Calculated formation energy and density of states near the Fermi level of crystals of space group R3m

The values in the table come from r2SCAN calculations in VASP 6.6.1 and give the formation energy and density of states near the Fermi level of 11 crystals of space group R3m. We take the mean atomic mass directly from the formula rather than from the calculations.

| crystal | formation energy (eV/atom) | mean atomic mass (u) | DOS within 0.2 eV of the Fermi level (states/eV per atom) |
|---|---|---|---|
| Si2Ge3Sn2C | 0.5041 | 65 | 0.16 |
| Si7Pb | 0.1814 | 50 | 0.11 |
| VSi4C5 | -0.2176 | 22 | 0.12 |
| Ga5Sb3As2 | -0.2850 | 86 | 0.02 |
| AlCuTe2 | -0.3549 | 86 | 0.05 |
| ZrMoSiC | -0.4169 | 57 | 0.30 |
| InB4N5 | -0.5754 | 23 | 0.16 |
| HfMoCN | -0.9154 | 75 | 0.37 |
| ZnCuO2 | -1.0818 | 40 | 0.66 |
| Ti4MoC2N3 | -1.3477 | 35 | 0.42 |
| Zr2Hf2N3 | -1.7129 | 83 | 0.63 |

The formation energy ranges from -1.7129 eV/atom for Zr2Hf2N3 to 0.5041 eV/atom for Si2Ge3Sn2C. The density of states near the Fermi level and the formation energy largely run against each other: a higher density of states near the Fermi level usually comes with a lower formation energy. Si2Ge3Sn2C and AlCuTe2 go against this tendency: Si2Ge3Sn2C has the higher density of states near the Fermi level (0.16 states/eV per atom against 0.05 states/eV per atom), yet its formation energy is higher (0.5041 eV/atom against -0.3549 eV/atom). The mean formation energy is 0.0128 eV/atom among the 4 crystals that contain silicon and -0.8962 eV/atom among the others.